## Band gap, mean nearest-neighbour distance and density of crystals of space group C2

I used VASP with PW91 to calculate the band gap, mean nearest-neighbour distance and density of 7 crystals of space group C2, and the table lists the results. As is usual for PW91, the volumes are likely slightly too large and the densities slightly too low.

```
crystal     band gap (eV)  mean nearest-neighbour distance (Å)  density (g/cm³)
HfSi2O6             5.090                                1.665              3.8
Si2SnO6             3.257                                1.668              3.4
YScAl2N4            1.073                                2.091              4.6
W2MoSi3Ge3          0.000                                2.626              9.7
W2MoSi4Ge2          0.000                                2.589              9.3
W2MoSiGe5           0.000                                2.635             10.3
Cu2IN               0.000                                2.064              5.5
```

A higher density usually goes together with a larger mean nearest-neighbour distance in this table. Compared with Si2SnO6, HfSi2O6 has a higher density, 3.8 g/cm³ against 3.4 g/cm³. Its mean nearest-neighbour distance, however, is smaller: 1.665 Å for HfSi2O6 and 1.668 Å for Si2SnO6. W2MoSiGe5 has the largest mean nearest-neighbour distance in the table, at 2.635 Å, while HfSi2O6 has the smallest, at 1.665 Å.